## Table of change in volume per atom, substitution energy and distance to the site's neighbours for scandium-doped crystals

14 scandium-doped crystals. Columns: change in volume per atom, substitution energy and distance to the site's neighbours. Values calculated with PET-OMAD-S, run in UPET.

| crystal | crystal structure | defect | change in volume (%) | substitution energy (eV) | mean distance to neighbours (Å) |
|---|---|---|---|---|---|
| Au5Sn | R32 | Sc-doped, cell of 24 atoms | -0.8 | -2.33 | 2.88 |
| CaCuO2 | P4/mmm | Sc-doped, cell of 32 atoms | -1.2 | -1.46 | 2.30 |
| Sr3Ca2O5 | C2/m | Sc-doped, cell of 30 atoms | -3.1 | -0.88 | 2.22 |
| Hf2Ta2NbC5 | R3m | Sc-doped, cell of 30 atoms | 0.5 | -0.42 | 2.27 |
| ZrAg | R-3m | Sc-doped, cell of 32 atoms | 0.1 | -0.16 | 3.01 |
| NbW2 | cubic Laves | Sc-doped, cell of 24 atoms | 0.5 | -0.14 | 3.13 |
| ZrAlNi | P-62m | Sc-doped, cell of 27 atoms | -0.1 | -0.01 | 2.85 |
| Zr2Hf2CN3 | R3m | Sc-doped, cell of 32 atoms | -0.3 | 0.00 | 2.29 |
| HfTi3Si4 | Pm | Sc-doped, cell of 32 atoms | 0.2 | 0.06 | 2.68 |
| TiTaAl6 | P4/mmm | Sc-doped, +1% biaxial strain in the (001) plane, cell of 32 atoms | 0.6 | 0.12 | 2.88 |
| TiCoNiSi3 | R3m | Sc-doped, −1% biaxial strain in the (0001) plane, cell of 24 atoms | 1.0 | 0.52 | 2.63 |
| YAlRu3Si | P-6m2 | Sc-doped, cell of 36 atoms | -0.6 | 0.60 | 3.27 |
| TaCo3 | Cu3Au type | Sc-doped, cell of 32 atoms | 0.3 | 0.70 | 2.56 |
| ZrHf2TiO8 | I-42m | Sc-doped, cell of 48 atoms | -0.2 | 1.84 | 2.21 |

Range of distance to the site's neighbours: from 2.21 Å for Sc-doped ZrHf2TiO8 to 3.27 Å for Sc-doped YAlRu3Si. Checked distance to the site's neighbours against change in volume per atom: no clear connection in these data.